We ran OFR2 in VASP on 20 crystals that contain tungsten. What came out is the density, volume per atom and formation energy you see in the table. Everything is calculated except the mean atomic mass. That one you read off the formula. These results say nothing about whether the crystals can be made. Some of them have only been proposed on paper.

```
crystal           density (g/cm³)  volume per atom (Å³)  formation energy (eV/atom)  mean atomic mass (u)
MgWN2 (P6_3/mmc)            10.14                  9.67                       -1.11                    59
Al4CuW (I4/mmm)              5.64                 17.44                       -0.14                    59
ZrNb2WN4 (P3m1)              9.99                 10.74                       -1.20                    65
BaW2O6 (C2/m)                7.41                 14.97                       -2.43                    67
WMoSi2Ge2 (Amm2)             9.42                 14.14                       -0.17                    80
V2FeW (Heusler)             11.02                 12.87                       -0.08                    85
Ti2W (Cmcm)                  9.52                 16.26                        0.12                    93
TaWSi2Ge2 (Amm2)            10.69                 14.66                       -0.16                    94
Nb7W (I4/mmm)                9.97                 17.37                       -0.02                   104
BaW2Se6 (C2/m)               6.51                 27.74                       -0.69                   109
WAs2 (Pa-3)                  9.49                 19.47                        0.54                   111
WAs2 (Cmc2_1)               10.88                 16.97                       -0.04                   111
WAs2 (C2/m)                 10.94                 16.88                       -0.09                   111
W2N (P-31m)                 17.26                 12.24                       -0.13                   127
HfWSi (Ima2)                13.49                 16.02                       -0.43                   130
TiTa2W (Heusler)            14.65                 16.82                       -0.01                   148
Ta2WMo (Heusler)            16.13                 16.51                       -0.14                   160
Ta2RuW (Heusler)            16.73                 16.05                       -0.28                   162
Ta2IrW (Heusler)            18.88                 16.23                       -0.31                   184
IrW7 (Pm-3)                 19.58                 15.68                        0.03                   185
```

Now compare the density with the mean atomic mass. A higher density mostly comes with a higher mean atomic mass. Here's an exception. The density of MgWN2, 10.14 g/cm³, is higher than the 6.51 g/cm³ of BaW2Se6. Even so, the mean atomic mass of MgWN2 is lower: 59 u, where BaW2Se6 has 109 u.

BaW2Se6 has heavier atoms than MgWN2. Still, BaW2Se6 is the less dense one. That is because its atoms take up more room: 27.74 Å³ per atom against 9.67 Å³. The volume difference is the whole story here. Which crystal has the highest density? That's IrW7, at 19.58 g/cm³. The lowest belongs to Al4CuW, at 5.64 g/cm³. Now group them. Crystals that contain tantalum: 5 of them, mean density 15.42 g/cm³. All the others: mean density 10.75 g/cm³.